Calculated effective electron mass and effective hole mass of crystals of three elements

We report calculated effective electron mass and effective hole mass for 10 crystals of three elements. Calculations used PBE+D3 in Quantum ESPRESSO. Geometries were taken from a preceding PBE+D3(BJ) relaxation.

| crystal | electron mass (mₑ) | hole mass (mₑ) |
|---|---|---|
| In2SeS (P-3m1) | 0.10 | 0.19 |
| Al4Se3S (P3m1) | 0.76 | 0.46 |
| GaInS2 (R3m) | 0.16 | 0.29 |
| In4Se3S (P3m1) | 0.08 | 0.14 |
| GaInSe2 (P6_3mc) | 0.08 | 0.14 |
| MgZnCl4 (P2/m) | 0.47 | 1.40 |
| GaInSe2 (R3m) | 0.07 | 0.12 |
| Mg2IBr3 (P3m1) | 0.29 | 0.58 |
| GaInS2 (P6_3mc) | 0.16 | 0.31 |
| Sb4Se3S3 (Pmn2_1) | 0.45 | 1.36 |

The data show a general trend of effective hole mass rising with effective electron mass. Al4Se3S deviates from this trend: its effective electron mass (0.76 mₑ) exceeds that of Sb4Se3S3 (0.45 mₑ), yet its effective hole mass (0.46 mₑ) is smaller than that of Sb4Se3S3 (1.36 mₑ).